**Calculated values of Poisson's ratio, Young's modulus and transverse speed of sound across crystals that contain chlorine**

Using PBEsol as implemented in the unnamed code, we computed the Poisson's ratio, Young's modulus and transverse speed of sound of 11 crystals that contain chlorine. The table below summarizes these values.

| crystal | structure | Poisson's ratio | Young's modulus (GPa) | transverse speed of sound (km/s) |
|---|---|---|---|---|
| NaAgCl2 | Pmmm | 0.36 | 30.6 | 1.7 |
| Na3LiAgBr2Cl3 | Imm2 | 0.30 | 35.1 | 2.0 |
| CsK3I2Cl2 | I4/mmm | 0.29 | 17.0 | 1.5 |
| Ba4I2BrClF4 | I4mm | 0.28 | 39.2 | 1.7 |
| K3I2Cl | P-3m1 | 0.28 | 18.2 | 1.6 |
| Rb2WCl6 | Fm-3m | 0.28 | 19.3 | 1.4 |
| LiScNCl | R3m | 0.27 | 101.3 | 3.6 |
| Th2BrN2Cl | P4mm | 0.26 | 108.5 | 2.2 |
| NaLi2Sc3N3Cl3 | Cm | 0.26 | 91.7 | 3.5 |
| RbClO3 | R3m | 0.25 | 21.6 | 1.6 |
| MgCl2 | Pnnm | 0.25 | 55.0 | 3.0 |

The values of the Young's modulus span from 17.0 GPa, found for CsK3I2Cl2, to 108.5 GPa, found for Th2BrN2Cl. There is a broad tendency for the Young's modulus to be higher in crystals whose transverse speed of sound is higher. Compare NaLi2Sc3N3Cl3 with Th2BrN2Cl. The transverse speed of sound is higher for NaLi2Sc3N3Cl3 (3.5 km/s against 2.2 km/s), but the Young's modulus of NaLi2Sc3N3Cl3 is lower (91.7 GPa against 108.5 GPa). The mean Young's modulus is 100.5 GPa among the 3 crystals that contain nitrogen and 29.5 GPa among the rest. The calculations do not establish that every crystal listed here can be made, and a few of them exist only on paper.